For 14 crystals that contain selenium, the volume per atom and density were calculated with MACE-MPA-0 in MACE, and the results are collected below. Only the mean atomic mass is not a calculated result. It is obtained from the formula.

| crystal | volume per atom (Å³) | mean atomic mass (u) | density (g/cm³) |
|---|---|---|---|
| Sn4Se7S (R3m) | 27.444 | 88 | 5.3 |
| Zn2Hg2SeS3 (P3m1) | 24.447 | 88 | 6.0 |
| ScTaPb2Se6 (Fm-3m) | 26.831 | 111 | 6.9 |
| Zn6SeS5 (C2/m) | 16.985 | 53 | 5.1 |
| Ga4TeSeS2 (Ama2) | 24.574 | 69 | 4.6 |
| Zr2V2SeS7 (Cm) | 21.263 | 49 | 3.8 |
| MgCdSeS (Pmm2) | 26.664 | 62 | 3.9 |
| MgZnAl4Se8 (F-43m) | 22.094 | 59 | 4.5 |
| LiInSe2 (P3m1) | 27.161 | 70 | 4.3 |
| Sn4Te2SeS (C2/m) | 29.456 | 105 | 5.9 |
| Ca2TeSe (P4/mmm) | 29.756 | 72 | 4.0 |
| Cu2ZnSnSe4 (I-42m) | 23.922 | 78 | 5.4 |
| CuSbSe2 (Pnma) | 24.493 | 86 | 5.8 |
| Hg4Te2SeS (P3m1) | 33.062 | 146 | 7.3 |

- The volume per atom ranges from 16.985 Å³ for Zn6SeS5 up to 33.062 Å³ for Hg4Te2SeS.
- Crystals with a higher mean atomic mass tend to have a larger volume per atom as well.
- Zn2Hg2SeS3 and LiInSe2 provide a counterexample. The mean atomic mass of Zn2Hg2SeS3 is higher (88 u against 70 u), but the volume per atom of Zn2Hg2SeS3 is smaller (24.447 Å³ against 27.161 Å³).
- A mean volume per atom of 21.862 Å³ belongs to the 4 crystals that contain zinc, and one of 27.070 Å³ to all the others.